# Mean nearest-neighbour distance, surface energy and work function across a set of films with (110) faces that contain boron

I ran PBEsol calculations in Quantum ESPRESSO for 13 films with (110) faces that contain boron, and the table gives the resulting mean nearest-neighbour distance, surface energy and work function.

```
crystal,crystal structure,film,mean nearest-neighbour distance (Å),surface energy (J/m²),work function (eV)
AlRe2B2(110),Cmmm,8.8 Å,2.08,3.11,4.9
Fe3NiB2(110),Fmm2,7.2 Å,2.03,2.88,4.5
FeNiB(110),Fmmm,7.1 Å,2.03,2.76,4.6
MoB4(110),Immm,7.6 Å,1.82,2.30,5.1
BP(110),zinc blende,4.8 Å,1.92,2.22,5.9
BeAlB(110),half-Heusler,5.2 Å,2.09,2.01,4.7
SrB6(110),Pm-3m,14.7 Å,1.88,3.05,5.0
FeB(110),I4_1/amd,6.2 Å,1.90,2.53,5.3
FeCoB(110),Fmmm,7.1 Å,2.02,2.98,4.5
MoB(110),I4_1/amd,6.6 Å,2.00,3.03,4.8
FeCo2NiB2(110),Fmm2,7.2 Å,2.02,2.83,4.7
FeNiB2(110),Amm2,6.2 Å,1.91,2.32,5.4
CrB(110),I4_1/amd,6.1 Å,1.90,3.31,5.1
```

CrB(110) had the highest surface energy in the table (3.31 J/m²), and BeAlB(110) had the lowest surface energy (2.01 J/m²). There was no clear trend between the work function and the surface energy in this set.